r2SCAN calculations in GPAW give the band gaps of the 15 crystals that contain nitrogen listed here. All structures had first been relaxed, using PBEsol. The mean atomic mass needs no calculation beyond the formula.

\begin{tabular}{lrr}
\hline
crystal & band gap (eV) & mean atomic mass (u) \\
\hline
GaInN2 (P4/mmm) & 0.0 & 53.14 \\
Zr5HfN6 (C2/m) & 0.0 & 59.89 \\
ZrHf2CN2 (P3m1) & 0.0 & 81.37 \\
Pt2AsN3 (P2\_1) & 0.0 & 84.52 \\
MgGeN2 (R3m) & 0.5 & 31.24 \\
MgGeN2 (P3m1) & 0.6 & 31.24 \\
InAlN2 (Pmn2\_1) & 1.5 & 42.45 \\
YScInN3 (Imm2) & 1.6 & 48.45 \\
InAlN2 (P4/mmm) & 1.9 & 42.45 \\
Ga5InN6 (R3) & 1.9 & 45.62 \\
YAl2GaN4 (P3m1) & 2.3 & 33.58 \\
AgPN2 (I-42d) & 2.4 & 41.71 \\
HfSi4GeN8 (I-4) & 3.0 & 33.97 \\
TiSi2GeN4O2 (P1) & 3.1 & 26.47 \\
ScAl2GaN4 (P3m1) & 3.5 & 28.08 \\
\hline
\end{tabular}

A higher mean atomic mass tends to go with a smaller band gap. Compare InAlN2 (P4/mmm) with MgGeN2 (R3m): mean atomic mass 42.45 u against 31.24 u, band gap 1.9 eV against 0.5 eV. The mean atomic mass of InAlN2 (P4/mmm) is higher, and still its band gap is larger. Averaged over the 4 crystals that contain aluminium, the band gap is 2.3 eV, against 1.2 eV for the others.